Calculated density of states near the Fermi level and defect formation energy of point defects in crystals that contain silicon

Below are density of states near the Fermi level and defect formation energy of 12 point defects in crystals that contain silicon, all computed with PBE using VASP.

| crystal | crystal structure | defect | DOS within 0.4 eV of the Fermi level (states/eV per atom) | defect formation energy (eV) |
|---|---|---|---|---|
| Co4NiSi10 | C2/m | Si interstitial, cell of 46 atoms | 0.23 | 2.48 |
| TiTaSiC3 | Imm2 | C vacancy (next to 2 Si and 2 Ta), cell of 29 atoms | 0.37 | 1.19 |
| CoNiSi4 | P4/mmm | Si vacancy, cell of 23 atoms | 0.32 | 2.01 |
| Si4Ge4SnC | Cm | Si-on-Ge antisite (site 2 of 4), cell of 30 atoms | 0.11 | 0.00 |
| Si13C3 | Pm | Si vacancy (site 4 of 13), cell of 31 atoms | 0.17 | 1.21 |
| SiGeSn2 | P3m1 | Li interstitial, cell of 37 atoms | 0.29 | −0.24 |
| SrPtSi | P2_13 | Pt interstitial, cell of 25 atoms | 0.29 | 1.04 |
| Si4Ge2SnC3 | Cm | Ge interstitial, cell of 31 atoms | 0.19 | 1.82 |
| Ta10Si3Ge3 | Fmm2 | Ge vacancy (next to 1 Si and 8 Ta), cell of 31 atoms | 0.37 | 1.84 |
| CaAl2Si2 | P-3m1 | Ca vacancy, +1% biaxial strain in the (0001) plane, cell of 29 atoms | 0.25 | 3.36 |
| WSiC2 | P6_3mc | Si interstitial, cell of 33 atoms | 0.36 | 1.31 |
| VFeCoSi | F-43m | Co-on-Fe antisite, cell of 32 atoms | 0.64 | 0.07 |

Sorting by the defect formation energy gives no clear trend in the density of states near the Fermi level. The Ca vacancy in CaAl2Si2 shows the highest defect formation energy here (3.36 eV), while the Li interstitial in SiGeSn2 shows the lowest (−0.24 eV).